Using UPET with PET-OMAD-S, the elastic constant C13 and Young's modulus were calculated for 14 crystals that contain indium, and the results are collected in the table below.

```
crystal             C13 (GPa)  Young's modulus (GPa)
Cs2InAgI6 (P4/mmm)         11                   24.0
InTlS2 (I4/mcm)            16                   36.0
AgInTe2 (I-42d)            33                   42.5
GaIn3Bi2As2 (R3m)          27                   46.8
InB3Sb4 (R3m)              43                   53.5
Ga2In3Sb4As (R3m)          26                   57.4
Al2InSbAs2 (P3m1)          32                   66.0
In2AsP (P-4m2)             47                   73.0
Ga2In3AsP4 (R3m)           38                   83.8
AlIn2P3 (P3m1)             41                   85.9
InBSbP (P3m1)              34                  107.1
AlInO3 (P6_3/mmc)         129                  234.9
ScInN2 (I4_1/amd)         127                  271.2
Sc4InN5 (R-3m)             98                  318.5
```

Sc4InN5 has the highest Young's modulus in the table (318.5 GPa), while the lowest Young's modulus belongs to Cs2InAgI6 (24.0 GPa). Crystals with a higher elastic constant C13 mostly have a higher Young's modulus as well, although this is a tendency and not a strict rule. An exception is AgInTe2: its elastic constant C13 is higher than that of Ga2In3Sb4As (33 GPa against 26 GPa), yet its Young's modulus is lower (42.5 GPa against 57.4 GPa).